For each of 14 crystals that contain nitrogen the table gives longitudinal speed of sound and Poisson's ratio from PBEsol+D3 calculations run in SIESTA.

```
crystal	structure	longitudinal speed of sound (km/s)	Poisson's ratio
MgBe2N2	P-3m1	12.1	0.140
AlN	rock salt	12.0	0.147
MgGeN2	R-3m	8.6	0.174
AlN	NiAs type	11.2	0.190
LiZnN	half-Heusler	6.4	0.193
AlN	wurtzite	10.5	0.254
AlN	zinc blende	10.5	0.255
GaAlN2	P3m1	8.6	0.263
GaN	zinc blende	7.2	0.265
MgGeN2	P3m1	7.1	0.287
InAlN2	P-4m2	6.8	0.309
SiBPN4	R3	11.1	0.328
CuAsN2	I-42d	6.2	0.340
CuSbN2	I-42d	5.3	0.382
```

On the whole, the Poisson's ratio is lower for crystals whose longitudinal speed of sound is higher. Not every pair fits. Although the longitudinal speed of sound of SiBPN4 is higher than that of LiZnN (11.1 km/s, 6.4 km/s), its Poisson's ratio, 0.328, is higher than the 0.193 of LiZnN. For AlN (NiAs type), the longitudinal speed of sound is 11.2 km/s and the Poisson's ratio is 0.190. For SiBPN4, they are 11.1 km/s and 0.328. The longitudinal speeds of sound nearly agree, while the Poisson's ratios do not.